## Calculated outward shift of the neighbours and maximum shift of a host atom for point defects in crystals that contain rhenium

Here we look at 6 point defects in crystals that contain rhenium. The table shows their outward shift of the neighbours and maximum shift of a host atom. We calculated these values with PBEsol, using VASP.

| crystal | crystal structure | defect | mean outward shift of neighbours (Å) | max. shift of a host atom (Å) |
|---|---|---|---|---|
| ReTeS | F-43m | S-on-Te antisite, cell of 24 atoms | -0.068 | 0.09 |
| ReTcO6 | P4/mmm | Tc vacancy, cell of 31 atoms | 0.069 | 0.12 |
| Ti5Re24 | I-43m | Re-on-Ti antisite (next to 12 Re and 4 Ti), cell of 29 atoms | -0.012 | 0.07 |
| ReO3 | ReO3 type | Re vacancy, cell of 31 atoms | 0.100 | 0.10 |
| Ti2ReB2 | P4/mbm | Re vacancy, cell of 29 atoms | -0.004 | 0.10 |
| ReWO6 | Cmmm | O vacancy (site 2 of 6), cell of 23 atoms | 0.165 | 0.36 |

Let us start with the maximum shift of a host atom. The O vacancy in ReWO6 has the largest maximum shift of a host atom in the table, at 0.36 Å. The Re-on-Ti antisite in Ti5Re24 has the smallest, at 0.07 Å. Now compare the outward shift of the neighbours with the maximum shift of a host atom. Crystals with a larger outward shift of the neighbours mostly have a larger maximum shift of a host atom as well. This is a tendency, not a strict rule. Be careful with this trend. For the Re-on-Ti antisite in Ti5Re24, the outward shift of the neighbours is -0.012 Å and the maximum shift of a host atom is 0.07 Å. For the S-on-Te antisite in ReTeS, the outward shift of the neighbours is -0.068 Å and the maximum shift of a host atom is 0.09 Å. Here the larger outward shift of the neighbours comes with a maximum shift of a host atom that is smaller. Let us compare averages. The 3 crystals that contain oxygen have a mean maximum shift of a host atom of 0.19 Å. The rest have a mean maximum shift of a host atom of 0.09 Å.